Using the unnamed code with PBE, we calculated the band gap and volume per atom of 12 crystals of space group Pmmm that contain oxygen. The results are tabulated here.

| crystal | band gap (eV) | volume per atom (Å³) |
|---|---|---|
| BaSrZrMnO6 | 0.000 | 13.18 |
| YCd4SbS3O | 0.000 | 23.77 |
| TiV3O8 | 0.000 | 10.15 |
| Sr2InCu3O7 | 0.000 | 12.66 |
| ZrHfTa2O8 | 0.000 | 12.52 |
| GeSnO4 | 0.453 | 11.24 |
| ZrSiGe2O8 | 1.190 | 10.31 |
| ZrHfSiGeO8 | 1.335 | 11.14 |
| ZrHfTi2O8 | 1.873 | 11.86 |
| ZrHf2SiO8 | 1.951 | 11.81 |
| SiGeO4 | 2.621 | 8.89 |
| Si3SnO8 | 2.777 | 9.20 |

The 5 crystals that contain silicon have a mean band gap of 1.975 eV, the others 0.332 eV. Crystals with a larger band gap tend to have a smaller volume per atom. For ZrHfTi2O8 and TiV3O8, the trend is reversed: 1.873 eV against 0.000 eV in band gap, but 11.86 Å³ against 10.15 Å³ in volume per atom, so the volume per atom of ZrHfTi2O8 is larger.